# Crystals that contain manganese: Young's modulus and longitudinal speed of sound

This table gives Young's modulus and longitudinal speed of sound for 14 crystals that contain manganese. They were computed in SevenNet at the SevenNet-0 level.

| crystal | structure | Young's modulus (GPa) | longitudinal speed of sound (km/s) |
|---|---|---|---|
| Ti4V4Mn4Fe3Co | I4mm | 58.00 | 5.7 |
| MnPd | P4/mmm | 63.24 | 4.3 |
| MnZn4S5 | P6_3mc | 65.98 | 5.1 |
| Mn2ZnCoF8 | P2/m | 73.48 | 5.5 |
| MnInNi2 | P4_2/mmc | 73.92 | 4.4 |
| Nb2Mn | P-3m1 | 77.51 | 4.8 |
| MnCdSe2 | I4_1/amd | 77.57 | 4.3 |
| MnZn4 | Im-3m | 81.26 | 4.5 |
| Mn2CdO4 | I4_1/a | 92.83 | 5.7 |
| YMn2O4 | C2/c | 113.33 | 6.0 |
| MnFe3CoNiPt2 | Amm2 | 114.26 | 3.5 |
| ZrMnO3 | R3c | 149.88 | 6.5 |
| TaMnAlRu | F-43m | 155.84 | 5.1 |
| MnFe2NiPt2 | P4/mmm | 186.49 | 5.3 |

Of all entries, ZrMnO3 has the highest longitudinal speed of sound (6.5 km/s) and MnFe3CoNiPt2 the lowest (3.5 km/s). The longitudinal speed of sound and the Young's modulus show no clear relation in this table. Of the crystals, 3 contain oxygen. Their mean longitudinal speed of sound is 6.1 km/s, compared with 4.8 km/s for the remainder.